The table below lists the band gap, ionisation energy and electron affinity of 6 films with (11-20) faces that contain chlorine, calculated with PBE0@PBE in GPAW 26.7.0. The structures used here had been relaxed beforehand with PBEsol.

<table>
<tr><th>crystal</th><th>crystal structure</th><th>film</th><th>band gap (eV)</th><th>ionisation energy (eV)</th><th>electron affinity (eV)</th></tr>
<tr><td>Li4PCl(11-20)</td><td>R-3m</td><td>10.5 Å</td><td>2.69</td><td>4.89</td><td>2.207</td></tr>
<tr><td>Ca2BrCl3(11-20)</td><td>P-6m2</td><td>7.1 Å</td><td>6.18</td><td>7.63</td><td>1.446</td></tr>
<tr><td>RbBa2PCl2(11-20)</td><td>P-6m2</td><td>8.9 Å</td><td>2.20</td><td>3.50</td><td>1.300</td></tr>
<tr><td>RbKCl2(11-20)</td><td>R-3m</td><td>4.5 Å</td><td>6.52</td><td>7.41</td><td>0.882</td></tr>
<tr><td>Mg2PCl(11-20)</td><td>P-6m2</td><td>9.0 Å</td><td>3.35</td><td>5.92</td><td>2.566</td></tr>
<tr><td>LiAgCl2(11-20)</td><td>R-3m</td><td>3.7 Å</td><td>6.13</td><td>8.60</td><td>2.474</td></tr>
</table>

In most cases, the crystals with the higher ionisation energy also showed the larger band gap. LiAgCl2(11-20) and RbKCl2(11-20) went against the tendency. The ionisation energy was higher for LiAgCl2(11-20) (8.60 eV) than for RbKCl2(11-20) (7.41 eV), while the band gap of LiAgCl2(11-20) (6.13 eV) was smaller than that of RbKCl2(11-20) (6.52 eV). The ionisation energy was highest for LiAgCl2(11-20) (8.60 eV) and lowest for RbBa2PCl2(11-20) (3.50 eV). For the 3 crystals that contain phosphorus, the mean ionisation energy came to 4.77 eV, compared with 7.88 eV for the others.